## A table of shear modulus, volume per atom and bulk modulus for crystals of space group P4/mmm that contain copper

The table below lists the shear modulus, volume per atom and bulk modulus of 9 crystals of space group P4/mmm that contain copper. All values were calculated with PBE using VASP.

| crystal | shear modulus (GPa) | volume per atom (Å³) | bulk modulus (GPa) |
|---|---|---|---|
| KCuO | 23.7 | 19.8 | 42.53 |
| YScCu2 | 35.4 | 19.3 | 76.42 |
| Ta2Cu | 48.0 | 18.1 | 162.60 |
| NaCuO | 34.0 | 14.7 | 58.17 |
| Zn2CuAg | 27.8 | 14.6 | 100.96 |
| TiAlCu2 | 49.1 | 14.1 | 124.72 |
| CuMo | 52.9 | 13.9 | 197.79 |
| CuIr | 72.3 | 13.4 | 227.67 |
| Al5Ni2Cu3 | 56.4 | 12.9 | 135.78 |

There is a tendency in the table for the shear modulus to be lower where the volume per atom is larger. We should not read too much into this tendency. For YScCu2 the volume per atom is 19.3 Å³ and for Zn2CuAg it is 14.6 Å³, so YScCu2 has the larger volume per atom. Its shear modulus, however, is higher, at 35.4 GPa against 27.8 GPa. The volume per atom of KCuO, 19.8 Å³, is the largest in the table, while that of Al5Ni2Cu3, 12.9 Å³, is the smallest.

Since PBE usually gives slightly larger volumes than measured, the densities it gives are usually slightly too low.